## Computed formation energy, effective electron mass and effective hole mass of crystals that contain selenium

For 9 crystals that contain selenium, we calculated the formation energy, effective electron mass and effective hole mass with PBE+D3(BJ) in VASP, and the results are collected below. The mean atomic mass depends only on the formula, so it is not an outcome of the calculations.

| crystal | structure | formation energy (eV/atom) | mean atomic mass (u) | electron mass (mₑ) | hole mass (mₑ) |
|---|---|---|---|---|---|
| Al4SeS3 | P-6m2 | -0.85 | 35.38 | 0.5 | 0.57 |
| Si2Se3S | Cm | -0.47 | 54.19 | 0.7 | 1.36 |
| Ga6TeSe2S3 | Cm | -0.57 | 66.67 | 0.2 | 0.31 |
| Ga4Se3S | P3m1 | -0.59 | 68.48 | 0.1 | 0.26 |
| PtSn2SeS5 | P3m1 | -0.46 | 74.64 | 0.4 | 1.07 |
| PtSn3Se3S5 | Pm | -0.45 | 79.04 | 0.6 | 0.57 |
| Ga3In5Se5S3 | Pm | -0.53 | 79.64 | 0.1 | 0.20 |
| Bi4Sb4Te6SeS5 | Pm | -0.30 | 116.39 | 0.2 | 0.23 |
| Bi5Sb3Se12 | Pm | -0.34 | 117.89 | 0.2 | 2.39 |

The formation energy ranges from -0.85 eV/atom for Al4SeS3 up to -0.30 eV/atom for Bi4Sb4Te6SeS5. The mean atomic mass and the formation energy go roughly together in this table, in that a higher mean atomic mass usually comes with a higher formation energy. This does not hold for Ga4Se3S and Si2Se3S. The mean atomic mass of Ga4Se3S is higher (68.48 u against 54.19 u), but its formation energy of -0.59 eV/atom is lower than the -0.47 eV/atom of Si2Se3S. Ga3In5Se5S3 and PtSn2SeS5 go against the tendency as well. With 79.64 u, Ga3In5Se5S3 has the higher mean atomic mass (the figure for PtSn2SeS5 is 74.64 u), but at -0.53 eV/atom its formation energy is lower than that of PtSn2SeS5, -0.46 eV/atom.